### Computed values: effective electron mass and band gap of crystals of three elements

This table holds calculated effective electron mass and band gap for 18 crystals of three elements. The method was AK13, run in VASP 6.6.1. Structural relaxation was done first, with r2SCAN, not with the method used for the values here. Mean atomic mass comes from the chemical formula alone. No calculation was needed for it.

| crystal | structure | electron mass (mₑ) | band gap (eV) | mean atomic mass (u) |
|---|---|---|---|---|
| CdPbO3 | R-3 | 0.17 | 0.7 | 73.5 |
| HfIrSb | half-Heusler | 0.19 | 1.3 | 164.2 |
| CsCd4P3 | P4/mmm | 0.30 | 1.1 | 84.4 |
| NbRuAs | half-Heusler | 0.31 | 0.5 | 89.6 |
| NbRuBi | half-Heusler | 0.32 | 0.6 | 134.3 |
| CsBe4P3 | P4/mmm | 0.33 | 1.4 | 32.7 |
| Mg3BN3 | P4/mmm | 0.39 | 1.8 | 18.0 |
| SrAl2C2 | P-3m1 | 0.40 | 1.1 | 33.1 |
| ZrIrSb | half-Heusler | 0.43 | 1.5 | 135.1 |
| CaAl2C2 | P-3m1 | 0.44 | 1.5 | 23.6 |
| ScAsO4 | Cmmm | 0.44 | 1.9 | 30.6 |
| Ca2ZnO3 | P-3m1 | 0.59 | 4.3 | 32.3 |
| ScPO4 | Cmmm | 0.67 | 2.2 | 23.3 |
| Pb2SO5 | C2/m | 0.71 | 4.6 | 65.8 |
| Pb2TeO5 | C2/m | 0.83 | 2.4 | 77.7 |
| Ba2Ag2O3 | C2/m | 0.87 | 2.8 | 76.9 |
| Ca2MgO3 | P-3m1 | 0.89 | 5.3 | 25.4 |
| Ba2Cu2O3 | C2/m | 1.07 | 2.8 | 64.2 |

Here band gap and effective electron mass mostly rise together. A larger band gap usually comes with a larger effective electron mass. HfIrSb and NbRuBi break the pattern. With 1.3 eV against 0.6 eV, HfIrSb has the larger band gap. Its effective electron mass of 0.19 mₑ is smaller than the 0.32 mₑ of NbRuBi.

9 crystals in the table contain oxygen. Their mean effective electron mass is 0.69 mₑ. The rest average 0.35 mₑ. Ba2Cu2O3 has the largest effective electron mass in the table, at 1.07 mₑ. CdPbO3 has the smallest effective electron mass, at 0.17 mₑ.